# Crystals of space group R3m that contain sulfur: volume per atom, elastic constant C44 and elastic constant C33

The table lists the volume per atom, elastic constant C44 and elastic constant C33 of 10 crystals of space group R3m that contain sulfur. All values were calculated with Stillinger-Weber in LAMMPS.

| crystal | volume per atom (Å³) | C44 (GPa) | C33 (GPa) |
|---|---|---|---|
| Cd2SeS | 26.2 | 33.4 | 112 |
| Cd5Hg2S7 | 24.9 | 32.9 | 119 |
| Zn4TeSeS2 | 22.9 | 28.6 | 132 |
| Cd8Te3Se4S | 29.6 | 24.7 | 92 |
| CdHg4S5 | 25.1 | 24.4 | 111 |
| ZnHgS2 | 22.3 | 23.3 | 130 |
| ZnS | 19.7 | 20.6 | 112 |
| Cd3HgTe3S | 31.5 | 19.2 | 81 |
| Zn2Hg6Te6SeS | 30.4 | 15.2 | 76 |
| Hg5Te4S | 31.7 | 14.0 | 72 |

The highest elastic constant C33 in the table is that of Zn4TeSeS2. The lowest is that of Hg5Te4S. A larger volume per atom usually means a lower elastic constant C33 in this table. The link is a tendency, not an exact one. An exception appears with Zn4TeSeS2 and ZnS. Of the two, Zn4TeSeS2 has the larger volume per atom: 22.9 Å³ versus 19.7 Å³. Its elastic constant C33, however, is higher: 132 GPa versus 112 GPa. The 5 crystals that contain tellurium have a mean elastic constant C33 of 91 GPa. The others have a mean of 117 GPa.